Calculations with PET-OMat-S in UPET 0.3.1 were carried out for 11 crystals that contain manganese, and the resulting transverse speed of sound, formation energy, shear modulus and volume per atom are tabulated below.

```
crystal     structure  transverse speed of sound (km/s)  formation energy (eV/atom)  shear modulus (GPa)  volume per atom (Å³)
KMnP2S7            C2                               1.8                       -0.53                    7                  24.9
NbMn             R-3m                               1.8                        0.29                   26                  15.0
MnIn2Ni        P4/mmm                               2.0                        0.05                   34                  16.6
Mn4Sb3As        P-6m2                               2.3                       -0.07                   38                  19.1
MnFe6PdPt2       P4mm                               2.5                       -0.06                   68                  13.0
TaV2Mn3Sn2       Amm2                               2.5                        0.03                   56                  15.6
MnCoSb6          C2/m                               2.5                       -0.08                   45                  24.7
MnFe6Pt          Cmmm                               2.6                        0.00                   67                  12.1
MnWSi2           Amm2                               2.8                       -0.08                   75                  13.1
Mn2CrCo          Pmm2                               3.4                        0.03                   99                  10.8
MnFeP           P-62m                               3.8                       -0.60                  100                  11.3
```

The transverse speed of sound and the shear modulus are seen to rise together in most cases, so that crystals with a higher transverse speed of sound tend to show a higher shear modulus. Exceptions do occur. For MnFe6Pt, a transverse speed of sound of 2.6 km/s is found together with a shear modulus of 67 GPa, and for MnFe6PdPt2, a transverse speed of sound of 2.5 km/s together with a shear modulus of 68 GPa. Thus MnFe6Pt has the higher transverse speed of sound, but its shear modulus is lower.